# Crystals of space group P3m1: mean nearest-neighbour distance and density

The table lists the mean nearest-neighbour distance and density of 8 crystals of space group P3m1, calculated with PBE+D3(BJ) in GPAW. The mean atomic mass needs no calculation of the crystal. The formula gives it.

```
crystal     mean nearest-neighbour distance (Å)  density (g/cm³)  mean atomic mass (u)
Ge3SeS5                                  2.4354              4.3                  50.8
W2Mo2Se3S5                               2.4475              7.3                  79.7
MgZnTe2                                  2.6816              4.7                  86.2
ZnBeSe2                                  2.2811              4.9                  58.1
Zn4P2IBr                                 2.3859              4.5                  66.3
Bi5SbSe6                                 2.9183              7.9                 136.7
GaIn2Sb3                                 2.7420              5.6                 110.8
VMoTe3S                                  2.5895              7.1                  93.6
```

Bi5SbSe6 has the largest mean nearest-neighbour distance in the table, 2.9183 Å. ZnBeSe2 has the smallest mean nearest-neighbour distance, 2.2811 Å. Crystals with a higher mean atomic mass mostly have a larger mean nearest-neighbour distance. An exception: ZnBeSe2 has a higher mean atomic mass than Ge3SeS5 (58.1 u against 50.8 u), and still its mean nearest-neighbour distance of 2.2811 Å is smaller than that of Ge3SeS5, 2.4354 Å.